Table of minimum optical phonon frequency, formation energy and density for crystals of space group P4mm

The table lists minimum optical phonon frequency, formation energy and density for 12 crystals of space group P4mm, calculated with MACE-MPA-0 in MACE.

| crystal | min. optical phonon at Γ (cm⁻¹) | formation energy (eV/atom) | density (g/cm³) |
|---|---|---|---|
| LiSnH3 | −551.5 | 0.1809 | 2.4 |
| FeNi3Pd2 | 88.9 | 0.0062 | 9.7 |
| CoNi2Pt | 106.4 | −0.0192 | 12.5 |
| FeCo2Ni2Pt3 | 55.9 | −0.0764 | 13.9 |
| Al9CuAgIr | 25.3 | −0.1478 | 5.5 |
| MnCdCoSi | 99.8 | −0.1602 | 7.7 |
| Mn3Al5CdCu3 | 56.7 | −0.1845 | 6.1 |
| Hf2ZnPt | 85.0 | −0.5770 | 14.1 |
| Ba2ZrHfAs4 | 39.1 | −0.9739 | 5.6 |
| LaCu2BiSe2O2 | 27.4 | −1.3856 | 7.6 |
| Y2ScAlN4 | −338.4 | −1.4584 | 5.0 |
| YSc2AlN4 | −269.2 | −1.5245 | 4.5 |

Crystals whose density is higher tend to have a higher minimum optical phonon frequency as well. This does not hold for FeCo2Ni2Pt3 and MnCdCoSi. Although FeCo2Ni2Pt3 has the higher density (13.9 g/cm³ against 7.7 g/cm³), its minimum optical phonon frequency of 55.9 cm⁻¹ is lower than the 99.8 cm⁻¹ of MnCdCoSi. Averaged over the 3 crystals that contain platinum, the density is 13.5 g/cm³. For the rest it is 6.0 g/cm³. With 14.1 g/cm³, Hf2ZnPt tops the table in density. At the bottom is LiSnH3, with 2.4 g/cm³. The table reports imaginary frequencies as negative numbers. Where they occur, the structure is not stable in this form.